Point defects in crystals that contain oxygen compared by maximum gap near the Fermi level and maximum atomic spin moment

The table lists the maximum gap near the Fermi level and maximum atomic spin moment of 12 point defects in crystals that contain oxygen, calculated with HSE06+D3(BJ) in the unnamed plane-wave code. All calculations used structures previously relaxed with PBE.

| crystal | crystal structure | defect | max. gap near the Fermi level (eV) | max. spin moment of an atom (μB) |
|---|---|---|---|---|
| Zr2TeSO2 | P2_1 | N-doped, cell of 24 atoms | 1.73 | 0.222 |
| AlGaCu2O4 | P-3m1 | Ga vacancy, cell of 31 atoms | 1.49 | 0.257 |
| Al2O3 | R-3c | P-doped, cell of 40 atoms | 2.68 | 0.313 |
| SrCeO3 | P3m1 | Sc-doped, cell of 30 atoms | 2.71 | 0.331 |
| MgZnCd2S2O2 | Amm2 | Cd vacancy, cell of 31 atoms | 2.00 | 0.382 |
| AlGa2InO6 | Cm | Zn-doped, cell of 30 atoms | 2.90 | 0.435 |
| NaSr2LaTi4O12 | P-42m | Na-on-Ti antisite, cell of 40 atoms | 2.66 | 0.498 |
| LaPO4 | I4_1/amd | N-doped, cell of 36 atoms | 3.68 | 0.501 |
| La4Ti3O12 | R-3 | Zr-doped, cell of 38 atoms | 3.18 | 0.520 |
| NaNbO3 | R3c | N-doped, cell of 30 atoms | 1.05 | 0.599 |
| MgZnCdO3 | P3m1 | Cu-doped, cell of 24 atoms | 2.37 | 0.745 |
| TiO2 | C2/m | Ti vacancy (6-fold site), cell of 35 atoms | 2.03 | 0.874 |

The maximum gap near the Fermi level is largest for N-doped LaPO4 (3.68 eV) and smallest for N-doped NaNbO3 (1.05 eV). Knowing the maximum gap near the Fermi level of a crystal in this table does not allow a useful estimate of its maximum atomic spin moment.